**Computed layer spacing, work function and energy above the bulk for sheets that contain titanium**

The following table gives calculated layer spacing, work function and energy above the bulk for 13 sheets that contain titanium. The calculations used rev-vdW-DF2 and were carried out in VASP 6.6.1.

| crystal | form | layer spacing (Å) | work function (eV) | energy above the bulk (J/m²) |
|---|---|---|---|---|
| Ti2PTe2 | 3 layers | 9.582 | 5.152 | 0.40 |
| Hf2TiSe6 | 2 layers | 6.127 | 5.507 | 0.35 |
| Zr2TiWSe8 | 2 layers | 6.126 | 5.288 | 0.42 |
| HfTiSe2S2 | 2 layers | 5.981 | 5.667 | 0.35 |
| TiSe2 | 3 layers | 6.049 | 5.590 | 0.41 |
| ZrTiTe4 | 2 layers | 6.644 | 5.109 | 0.43 |
| TiSn2Se6 | 2 layers | 6.108 | 5.907 | 0.32 |
| Zr2TiSe6 | 2 layers | 6.102 | 5.557 | 0.36 |
| TiCrS4 | 2 layers | 5.631 | 6.145 | 0.42 |
| TiClO | 2 layers | 7.578 | 5.387 | 0.22 |
| Zr2HfTiSe8 | 2 layers | 6.120 | 5.553 | 0.35 |
| TiCl3 | 2 layers | 5.873 | 5.366 | 0.24 |
| TiTe2 | 3 layers | 6.600 | 5.091 | 0.46 |

The table shows an inverse tendency between work function and layer spacing. A larger work function mostly comes with a smaller layer spacing. A counterexample: TiSn2Se6 (work function 5.907 eV, layer spacing 6.108 Å) and TiCl3 (work function 5.366 eV, layer spacing 5.873 Å). The work function of TiSn2Se6 is larger, yet its layer spacing is larger. Of the crystals listed, Ti2PTe2 has the largest layer spacing (9.582 Å) and TiCrS4 has the smallest layer spacing (5.631 Å). TiClO and TiCl3 have nearly the same work function (5.387 eV and 5.366 eV), but clearly different layer spacing: 7.578 Å against 5.873 Å. Averaged over the 3 crystals that contain tellurium, the layer spacing is 7.609 Å, compared with 6.170 Å for the remaining crystals.